## Computed density of states near the Fermi level and mean nearest-neighbour distance for a set of crystals of space group Cm

Table 1 gives calculated values of density of states near the Fermi level and mean nearest-neighbour distance for 8 crystals of space group Cm. The calculations used PBEsol and were run in VASP 6.6.1. The column of mean atomic masses is derived from the formulas, not from the calculations.

```
crystal      DOS within 0.2 eV of the Fermi level (states/eV per atom)  mean atomic mass (u)  mean nearest-neighbour distance (Å)
AlB2AsN2                                                         0.149                    25                               1.6240
TaSi4Ge5                                                         0.433                    66                               2.4030
GaIn4Sb4N                                                        0.111                   103                               2.4924
WMo2Si5Ge                                                        0.095                    65                               2.5957
ZrCu                                                             0.993                    77                               2.6139
Ta2MoSi5Ge                                                       0.237                    75                               2.6415
TaNb3Bi2As2                                                      0.285                   128                               2.6553
GeSn2Sb                                                          0.454                   108                               2.8233
```

Crystals with a higher mean atomic mass tend to have a larger mean nearest-neighbour distance. The trend does not hold for GaIn4Sb4N relative to Ta2MoSi5Ge. The mean atomic mass is higher for GaIn4Sb4N (103 u) than for Ta2MoSi5Ge (75 u). The mean nearest-neighbour distance of GaIn4Sb4N (2.4924 Å) is nonetheless smaller than that of Ta2MoSi5Ge (2.6415 Å). Across the table, the mean nearest-neighbour distance is largest for GeSn2Sb and smallest for AlB2AsN2. The two values are 2.8233 Å and 1.6240 Å.